Crystals of space group P-62m: elastic constant C13, elastic constant C12 and mean nearest-neighbour distance

For 18 crystals of space group P-62m, the table gives elastic constant C13, elastic constant C12 and mean nearest-neighbour distance. The values come from MACE-MPA-0 calculations that I run in MACE 0.3.16.

```
crystal,C13 (GPa),C12 (GPa),mean nearest-neighbour distance (Å)
MnCoAs,102.26,97,2.403
Hf3As2S3,37.44,82,2.582
Hf3Bi2S3,50.16,66,2.654
Sc3CuSe2S3,31.26,50,2.372
Hf12CoAgBi4,86.92,96,2.826
HfRuB,149.01,133,2.422
ThInIr,107.50,94,2.912
NbPdSi,171.61,136,2.511
Zr3Al3NiCu2,100.19,75,2.586
LaInPd,55.24,42,2.983
Mn3Co3Sb2As,81.03,85,2.463
NiPdGe,134.85,179,2.516
LiY3Se2S3,24.19,46,2.516
HfRhSi,157.28,122,2.587
Fe6Ge2B,128.06,114,2.272
Ti3Co3Si2Pb,135.19,93,2.394
TaNb5N6,248.18,278,2.225
ZrPdSi,124.79,95,2.615
```

The elastic constant C12 ranges from 42 GPa for LaInPd up to 278 GPa for TaNb5N6. Crystals with a higher elastic constant C13 mostly have a higher elastic constant C12 as well, though not without exception. Ti3Co3Si2Pb and MnCoAs go against this: Ti3Co3Si2Pb has the higher elastic constant C13 (135.19 GPa against 102.26 GPa), yet its elastic constant C12 is lower, 93 GPa against 97 GPa. The crystals that contain sulfur (4 of them) have a mean elastic constant C12 of 61 GPa, the others one of 117 GPa.